### Films with (010) faces and their calculated surface energy, work function, mean nearest-neighbour distance and density of states near the Fermi level

What follows is a table of 15 films with (010) faces together with their surface energy, work function, mean nearest-neighbour distance and density of states near the Fermi level, each value calculated with LDA in GPAW 26.7.0.

```json
[
  {"crystal": "NiPtGe2(010)", "crystal structure": "Pmc2_1", "film": "5.9 Å", "surface energy (J/m²)": 2.0, "work function (eV)": 5.0, "mean nearest-neighbour distance (Å)": 2.3672, "DOS within 0.2 eV of the Fermi level (states/eV per atom)": 0.61},
  {"crystal": "NiPdSiGe(010)", "crystal structure": "Pmn2_1", "film": "5.5 Å", "surface energy (J/m²)": 1.7, "work function (eV)": 5.0, "mean nearest-neighbour distance (Å)": 2.3234, "DOS within 0.2 eV of the Fermi level (states/eV per atom)": 0.59},
  {"crystal": "TiVSi4(010)", "crystal structure": "Amm2", "film": "6.9 Å", "surface energy (J/m²)": 2.1, "work function (eV)": 4.7, "mean nearest-neighbour distance (Å)": 2.4245, "DOS within 0.2 eV of the Fermi level (states/eV per atom)": 0.53},
  {"crystal": "ScCoSi(010)", "crystal structure": "Pnma", "film": "5.9 Å", "surface energy (J/m²)": 2.4, "work function (eV)": 4.4, "mean nearest-neighbour distance (Å)": 2.3593, "DOS within 0.2 eV of the Fermi level (states/eV per atom)": 0.92},
  {"crystal": "AuSe(010)", "crystal structure": "C2/m", "film": "7.5 Å", "surface energy (J/m²)": 0.9, "work function (eV)": 5.3, "mean nearest-neighbour distance (Å)": 2.4954, "DOS within 0.2 eV of the Fermi level (states/eV per atom)": 0.31},
  {"crystal": "TiNbO4(010)", "crystal structure": "Cmmm", "film": "6.7 Å", "surface energy (J/m²)": 0.8, "work function (eV)": 4.3, "mean nearest-neighbour distance (Å)": 1.8907, "DOS within 0.2 eV of the Fermi level (states/eV per atom)": 0.63},
  {"crystal": "TiSi(010)", "crystal structure": "Pnma", "film": "3.6 Å", "surface energy (J/m²)": 2.3, "work function (eV)": 4.5, "mean nearest-neighbour distance (Å)": 2.4544, "DOS within 0.2 eV of the Fermi level (states/eV per atom)": 0.91},
  {"crystal": "CaSn(010)", "crystal structure": "Cmcm", "film": "16.9 Å", "surface energy (J/m²)": 0.5, "work function (eV)": 2.8, "mean nearest-neighbour distance (Å)": 3.0354, "DOS within 0.2 eV of the Fermi level (states/eV per atom)": 0.48},
  {"crystal": "LiMg2Sn(010)", "crystal structure": "Cm", "film": "6.7 Å", "surface energy (J/m²)": 0.6, "work function (eV)": 4.2, "mean nearest-neighbour distance (Å)": 2.8922, "DOS within 0.2 eV of the Fermi level (states/eV per atom)": 0.32},
  {"crystal": "TaSiGe(010)", "crystal structure": "Fdd2", "film": "8.7 Å", "surface energy (J/m²)": 2.2, "work function (eV)": 4.6, "mean nearest-neighbour distance (Å)": 2.5708, "DOS within 0.2 eV of the Fermi level (states/eV per atom)": 0.81},
  {"crystal": "TaNbW2O8(010)", "crystal structure": "Cmmm", "film": "3.5 Å", "surface energy (J/m²)": 1.7, "work function (eV)": 5.2, "mean nearest-neighbour distance (Å)": 1.9400, "DOS within 0.2 eV of the Fermi level (states/eV per atom)": 0.53},
  {"crystal": "CaHfPt2(010)", "crystal structure": "Amm2", "film": "8.5 Å", "surface energy (J/m²)": 1.5, "work function (eV)": 3.8, "mean nearest-neighbour distance (Å)": 2.6897, "DOS within 0.2 eV of the Fermi level (states/eV per atom)": 0.65},
  {"crystal": "WMo2(010)", "crystal structure": "Cmmm", "film": "13.2 Å", "surface energy (J/m²)": 3.4, "work function (eV)": 5.0, "mean nearest-neighbour distance (Å)": 2.6430, "DOS within 0.2 eV of the Fermi level (states/eV per atom)": 0.70},
  {"crystal": "NiGe(010)", "crystal structure": "Pnma", "film": "5.1 Å", "surface energy (J/m²)": 1.8, "work function (eV)": 4.8, "mean nearest-neighbour distance (Å)": 2.2833, "DOS within 0.2 eV of the Fermi level (states/eV per atom)": 0.46},
  {"crystal": "TiMo(010)", "crystal structure": "Cmmm", "film": "11.5 Å", "surface energy (J/m²)": 2.5, "work function (eV)": 4.9, "mean nearest-neighbour distance (Å)": 2.6120, "DOS within 0.2 eV of the Fermi level (states/eV per atom)": 1.13}
]
```

In general, a higher density of states near the Fermi level goes along with a higher surface energy in these crystals, with some exceptions. One exception is TiNbO4(010) compared with NiGe(010). Although the density of states near the Fermi level of TiNbO4(010) is higher, at 0.63 states/eV per atom against 0.46 states/eV per atom, its surface energy of 0.8 J/m² is lower than the 1.8 J/m² of NiGe(010). Of the crystals in the table, TiMo(010) has the highest density of states near the Fermi level, at 1.13 states/eV per atom, and AuSe(010) the lowest density of states near the Fermi level, at 0.31 states/eV per atom.